This update covers 16 crystals that contain hafnium, with the density, effective electron mass and mean nearest-neighbour distance of each calculated with PBEsol in VASP.

```
crystal,structure,density (g/cm³),electron mass (mₑ),mean nearest-neighbour distance (Å)
Zr2HfPb3S9,P3m1,5.58,1.103,2.52
Hf3SnSe8,P-4,5.78,0.580,2.51
HfTi3Ni4Si4,P-43m,6.43,0.774,2.40
Ba3Zr2HfO9,Cmmm,6.96,0.470,2.26
Zr2Hf3O10,I4/mmm,9.12,0.916,2.18
BaCaHf2O6,Pmm2,7.50,0.634,2.15
LaHfNO2,Pmma,8.74,0.512,2.14
Ba2HfGeO6,P4/mmm,7.86,0.304,2.13
HfSn3O8,C2/m,7.47,0.271,2.07
HfTi2O6,P-3m1,7.10,1.160,2.05
Hf2GeSnO8,C2/m,8.90,0.365,2.03
ZrHfGeSnO8,Pmmm,6.92,0.335,2.01
HfSi2N4,Imma,6.92,0.351,1.87
HfSi2Ge2Sn3O16,C2,6.83,0.266,1.79
HfSiGe2N4O2,P1,4.96,0.441,1.76
HfTiSiGeO8,I-4m2,5.92,0.377,1.75
```

Of the crystals in the table, Zr2Hf3O10 has the highest density, at 9.12 g/cm³, and HfSiGe2N4O2 the lowest, at 4.96 g/cm³. We see no clear relation between the density and the mean nearest-neighbour distance in this table. The mean density is 6.21 g/cm³ among the 5 crystals that contain silicon and 7.45 g/cm³ among those that don't.